For 8 crystals with the rock-salt structure, the lattice parameters a were computed with revPBE+D3(BJ) using VASP 6.6.1, and the results are given in the table. As a quantity determined by the formula, the mean atomic mass is not among the calculated results.

| crystal | mean atomic mass (u) | a (Å) |
|---|---|---|
| EuS | 92.01 | 5.74 |
| CdSe | 95.69 | 5.63 |
| InP | 72.90 | 5.43 |
| CdS | 72.23 | 5.41 |
| CdO | 64.20 | 4.74 |
| HfC | 95.25 | 4.61 |
| MnO | 35.47 | 4.45 |
| MgO | 20.15 | 4.19 |

Values of the lattice parameter a extend from 5.74 Å in the case of EuS to 4.19 Å in the case of MgO. Across the table, the mean atomic mass is usually higher where the lattice parameter a is larger. The tendency does not hold for InP and HfC: InP has the larger lattice parameter a of the two, 5.43 Å against 4.61 Å, but its mean atomic mass, 72.90 u, is lower than that of HfC, 95.25 u.